Below are the band gaps of 11 crystals of space group Imm2. They were calculated with PBEsol. The program was Quantum ESPRESSO. All structures had already been relaxed with PBE. This is a different method from the one used for the values. The formula of each crystal gives its mean atomic mass. No calculation is involved in that value.

| crystal | mean atomic mass (u) | band gap (eV) |
|---|---|---|
| Ga3SbP2 | 65.48 | 0.36 |
| Nb2AsP | 72.93 | 0.00 |
| Al3SbP2 | 44.11 | 0.65 |
| TaWMo2Si4Ge4 | 79.96 | 0.00 |
| SrZrAl2O6 | 32.88 | 3.45 |
| In3SbP2 | 88.03 | 0.00 |
| B3SbP2 | 36.02 | 0.49 |
| GaIn2As2P | 80.03 | 0.00 |
| AlGa2In2N5 | 46.61 | 0.54 |
| BaTi2PbO6 | 53.63 | 2.49 |
| AlGa2As3 | 65.20 | 0.60 |

Take B3SbP2 0.49 eV, Al3SbP2 0.65 eV, Ga3SbP2 0.36 eV, In3SbP2 0.00 eV. These crystals differ in one element only, which moves down its group. The band gap does not change in one direction throughout. Crystals with a larger band gap mostly have a lower mean atomic mass. BaTi2PbO6 and B3SbP2 go against this tendency. The band gap of BaTi2PbO6 is larger, at 2.49 eV against 0.49 eV. Yet its mean atomic mass is higher, at 53.63 u against 36.02 u. 6 crystals in the table contain phosphorus. Their mean band gap is 0.25 eV. The mean for the other crystals is 1.42 eV.